## Calculated effective hole mass and longitudinal speed of sound for a set of crystals that contain lead

Calculations with the unnamed plane-wave code at the PBE level supply the effective hole mass and longitudinal speed of sound of the 9 crystals that contain lead assembled in the table.

```
crystal,structure,hole mass (mₑ),longitudinal speed of sound (km/s)
WMoPb2O8,I-4,1.551,3.63
Cs2Pb2IBr5,I4/mmm,0.176,2.51
NbAlPb2O6,Amm2,0.568,4.93
MgPb2TeSe2,Immm,0.193,3.25
WPbO4,I4_1/amd,0.815,3.44
Cs2Pb2I5Br,I4/mmm,0.160,2.31
Ge3PbTeSe3,Cm,0.307,2.86
ZrTi2Pb3O9,Cmm2,0.592,3.72
TiSnPb2O6,P4mm,0.640,4.02
```

On the whole, the effective hole mass and the longitudinal speed of sound rise together: where the effective hole mass is larger, the longitudinal speed of sound is usually higher too. A counterexample is provided by WMoPb2O8, whose effective hole mass is larger than that of NbAlPb2O6 (1.551 mₑ against 0.568 mₑ) while its longitudinal speed of sound is lower (3.63 km/s against 4.93 km/s).

The longitudinal speed of sound spans the range from 2.31 km/s for Cs2Pb2I5Br to 4.93 km/s for NbAlPb2O6. A mean longitudinal speed of sound of 3.95 km/s is found for the 5 crystals that contain oxygen, whereas the others reach an average of 2.73 km/s.